Crystals of space group I4/m that contain tungsten: lattice parameter a, band gap and density

This table holds calculated values for 8 crystals of space group I4/m that contain tungsten. It gives their lattice parameter a, band gap and density. PBEsol in GPAW was used. The mean atomic mass comes from the formula, not from the calculations.

| crystal | a (Å) | band gap (eV) | mean atomic mass (u) | density (g/cm³) |
|---|---|---|---|---|
| Ba2CuWSe6 | 6.58 | 0.000 | 100 | 6.61 |
| Ba2CaWSe6 | 7.13 | 0.000 | 97 | 5.85 |
| Ni4W | 5.67 | 0.000 | 84 | 12.31 |
| Ba2WPbO6 | 6.02 | 1.901 | 76 | 7.96 |
| Ba2CaWS6 | 6.89 | 0.292 | 69 | 4.72 |
| Ba2CaWO6 | 5.90 | 2.898 | 59 | 6.74 |
| Sr2CuWO6 | 5.36 | 0.000 | 52 | 7.00 |
| Sr2MgWO6 | 5.56 | 3.007 | 48 | 6.47 |

The lattice parameter a ranges from 5.36 Å for Sr2CuWO6 to 7.13 Å for Ba2CaWSe6. Crystals with a higher mean atomic mass mostly have a larger lattice parameter a. The tendency does not hold for Ni4W and Ba2CaWS6. The mean atomic mass of Ni4W is higher (84 u, against 69 u for Ba2CaWS6). Its lattice parameter a is smaller (5.67 Å, against 6.89 Å).